Point defects in crystals that contain aluminium: maximum shift of a host atom, defect formation energy and outward shift of the neighbours

Below are the maximum shift of a host atom, defect formation energy and outward shift of the neighbours of 14 point defects in crystals that contain aluminium. None of these numbers are measured. They come from PET-OMat-S calculations done in UPET.

| crystal | crystal structure | defect | max. shift of a host atom (Å) | defect formation energy (eV) | mean outward shift of neighbours (Å) |
|---|---|---|---|---|---|
| Al2Ga2SbN3 | Pm | Ga vacancy (next to 1 N), cell of 31 atoms | 0.154 | 0.690 | 0.055 |
| Al3CoNi2 | P-3m1 | Ni-on-Al antisite (next to 2 Co and 6 Ni), cell of 36 atoms | 0.059 | 1.035 | 0.026 |
| AlInSbP | Pmm2 | In-on-Sb antisite, cell of 32 atoms | 0.414 | 1.292 | -0.012 |
| Al8Cu2PtRu | C222 | Al vacancy (next to 11 Al, 2 Cu, 1 Pt and 1 Ru), cell of 35 atoms | 0.157 | 1.307 | -0.013 |
| CrAlFe2 | Heusler | Fe-on-Al antisite, cell of 32 atoms | 0.020 | 1.326 | -0.016 |
| Nb2Al | P6_3/mmc | Al vacancy, cell of 35 atoms | 0.761 | 1.788 | -0.206 |
| Zr2Al | I4/mcm | Al vacancy, cell of 23 atoms | 0.036 | 2.117 | -0.011 |
| AlInAsP | R3m | Al-on-P antisite (next to 1 Al and 3 In), cell of 32 atoms | 0.224 | 2.764 | 0.114 |
| Al2Ga2Sb3As | R3m | Sb vacancy (site 3 of 3), cell of 31 atoms | 0.720 | 2.914 | -0.202 |
| AlSb | wurtzite | Sb vacancy, +1% biaxial strain in the (0001) plane, cell of 35 atoms | 0.582 | 3.100 | -0.251 |
| AlAs | wurtzite | Al vacancy, cell of 35 atoms | 0.137 | 3.105 | -0.073 |
| AlGaInN3 | P3m1 | N vacancy (next to 3 Al and 1 In), cell of 35 atoms | 0.290 | 3.400 | 0.038 |
| AlInO3 | Cm | In-on-Al antisite (4-fold site), cell of 30 atoms | 0.275 | 3.571 | 0.241 |
| Zr5Al2C3 | R-3m | Al-on-Zr antisite (site 1 of 3), cell of 30 atoms | 0.053 | 3.701 | -0.032 |

The defect formation energy is highest for the Al-on-Zr antisite in Zr5Al2C3, with 3.701 eV, and lowest for the Ga vacancy in Al2Ga2SbN3, with 0.690 eV. The defect formation energy does not say much about the outward shift of the neighbours here. The two do not follow any clear pattern. All defects here are neutral. Their energies refer to atoms exchanged with the pure elements.